**Maximum gap near the Fermi level, change in volume per atom and distance to the site's neighbours of point defects in crystals that contain mercury**

Using PBEsol in the unnamed code, we calculated the maximum gap near the Fermi level, change in volume per atom and distance to the site's neighbours of 7 point defects in crystals that contain mercury, and the results are listed below.

```
crystal     crystal structure                      defect  max. gap near the Fermi level (eV)  change in volume (%)  mean distance to neighbours (Å)
HgSO4                  Pmn2_1                      25% In                                 2.0                 3.273                           2.1458
Zn2CdHgS4                P3m1  Sb-doped, cell of 32 atoms                                 0.5                 3.205                           2.6902
Cu2HgSiTe4              I-42m  Sb-doped, cell of 40 atoms                                 0.3                 2.087                           2.8490
Cd5HgS6                  P3m1  Sb-doped, cell of 36 atoms                                 0.3                 1.746                           2.7292
Mg3Zn2HgO6                 C2   F-doped, cell of 36 atoms                                 0.8                 1.290                           2.0819
ZnHgS2                 P6_3mc  Se-doped, cell of 32 atoms                                 0.4                 0.947                           2.4987
MgCdHg3S5                Imm2                    6.67% Ag                                 0.3                −0.576                           2.4861
```

In most cases, the crystals with a larger distance to the site's neighbours show a smaller maximum gap near the Fermi level. Exceptions exist. Take Sb-doped Zn2CdHgS4: its distance to the site's neighbours, 2.6902 Å, is larger than that of MgCdHg3S5 with 6.67% Ag, 2.4861 Å. Yet its maximum gap near the Fermi level, 0.5 eV, is larger than that of MgCdHg3S5 with 6.67% Ag, 0.3 eV.